**Calculated work function and density of states near the Fermi level of films with (110) faces**

The work function and density of states near the Fermi level of 9 films with (110) faces are listed in the table below. All values were calculated with vdW-DF-cx in VASP 6.6.1. The geometries used here had been obtained beforehand by relaxation with r2SCAN.

| crystal | crystal structure | film | work function (eV) | DOS within 0.2 eV of the Fermi level (states/eV per atom) |
|---|---|---|---|---|
| Hf2TiC3(110) | I4/mmm | 11.3 Å | 4.314 | 0.15 |
| InAs(110) | rock salt | 8.0 Å | 4.841 | 0.42 |
| HfAl(110) | Cmcm | 9.3 Å | 3.295 | 0.94 |
| ZrTi2CN2(110) | I4mm | 8.7 Å | 3.042 | 0.28 |
| AlRu2W(110) | Heusler | 10.7 Å | 4.927 | 0.60 |
| ZnRu2Ge(110) | P4/mmm | 8.4 Å | 4.848 | 1.24 |
| NiRu(110) | P4/mmm | 7.2 Å | 5.140 | 1.74 |
| PtRu(110) | P4/mmm | 11.4 Å | 5.467 | 1.47 |
| AlPt(110) | CsCl type | 6.5 Å | 4.912 | 0.42 |

Crystals with a higher density of states near the Fermi level tend to have a larger work function as well. One deviation is seen for HfAl(110) compared with AlPt(110): the density of states near the Fermi level is higher for HfAl(110) (0.94 states/eV per atom) than for AlPt(110) (0.42 states/eV per atom), whereas the work function of HfAl(110) (3.295 eV) is smaller than that of AlPt(110) (4.912 eV).